Table of net spin moment per atom, Fermi velocity and formation energy for crystals that contain vanadium

I calculated the net spin moment per atom, Fermi velocity and formation energy of 6 crystals that contain vanadium with PBE, using the unnamed plane-wave code, and collected the results in the following table.

```
crystal,net moment per atom (μB),mean Fermi velocity (×10⁵ m/s),formation energy (eV/atom)
NbVN2 (P4/mmm),0.26,4.48,-0.9327
VNi2Sb (Heusler),0.41,2.03,-0.0386
V2MnFe (P4/mmm),0.15,2.53,-0.2245
VRuN2 (P4/mmm),0.08,2.66,-0.0177
VZn2Ge (P4/mmm),0.23,2.84,0.0124
VWN2 (P4/mmm),0.18,4.18,-0.3606
```

VNi2Sb had the largest net spin moment per atom of all the crystals, 0.41 μB, whereas the net spin moment per atom of VRuN2 was the smallest, 0.08 μB. Across the table, the formation energy did not follow the net spin moment per atom in any clear way.